### Computed change in volume per atom and distance to the site's neighbours for point defects in crystals that contain silicon

The table lists the change in volume per atom and distance to the site's neighbours of 9 point defects in crystals that contain silicon, which we calculate with PBEsol in VASP.

```json
[
  {"crystal": "MoSiSn", "crystal structure": "P3_212", "defect": "11.1% Al", "change in volume (%)": -1.36, "mean distance to neighbours (Å)": 2.697},
  {"crystal": "Si2GeN4", "crystal structure": "Pm", "defect": "6.25% S", "change in volume (%)": 4.99, "mean distance to neighbours (Å)": 2.155},
  {"crystal": "Co2NiSi6", "crystal structure": "P-3m1", "defect": "16.7% As", "change in volume (%)": 3.52, "mean distance to neighbours (Å)": 2.349},
  {"crystal": "Si3Ge", "crystal structure": "R3m", "defect": "P-doped, cell of 28 atoms", "change in volume (%)": -1.36, "mean distance to neighbours (Å)": 2.328},
  {"crystal": "SiO2", "crystal structure": "C2", "defect": "Ga-doped, cell of 24 atoms", "change in volume (%)": 2.99, "mean distance to neighbours (Å)": 1.815},
  {"crystal": "WSi2", "crystal structure": "P6_222", "defect": "16.7% N", "change in volume (%)": -2.30, "mean distance to neighbours (Å)": 2.568},
  {"crystal": "Si6SnC", "crystal structure": "P1", "defect": "Al-doped, cell of 32 atoms", "change in volume (%)": -1.92, "mean distance to neighbours (Å)": 2.511},
  {"crystal": "Mg4TiSiO8", "crystal structure": "P3m1", "defect": "4.17% F", "change in volume (%)": 0.50, "mean distance to neighbours (Å)": 2.013},
  {"crystal": "Si3Bi2O9", "crystal structure": "P6_3/m", "defect": "Pb-doped, cell of 28 atoms", "change in volume (%)": 0.29, "mean distance to neighbours (Å)": 2.260}
]
```

With 4.99 %, Si2GeN4 with 6.25% S tops the table in change in volume per atom, and WSi2 with 16.7% N comes last with -2.30 %. A larger distance to the site's neighbours largely goes together with a smaller change in volume per atom, though not for every pair of crystals. The tendency does not hold for Si2GeN4 with 6.25% S and Ga-doped SiO2. With a distance to the site's neighbours of 2.155 Å, Si2GeN4 with 6.25% S exceeds Ga-doped SiO2 (1.815 Å) in this respect, but its change in volume per atom of 4.99 % is larger than that of Ga-doped SiO2, which is 2.99 %. Although the distance to the site's neighbours of Co2NiSi6 with 16.7% As (2.349 Å) is close to that of P-doped Si3Ge (2.328 Å), the two differ clearly in change in volume per atom, with 3.52 % and -1.36 %.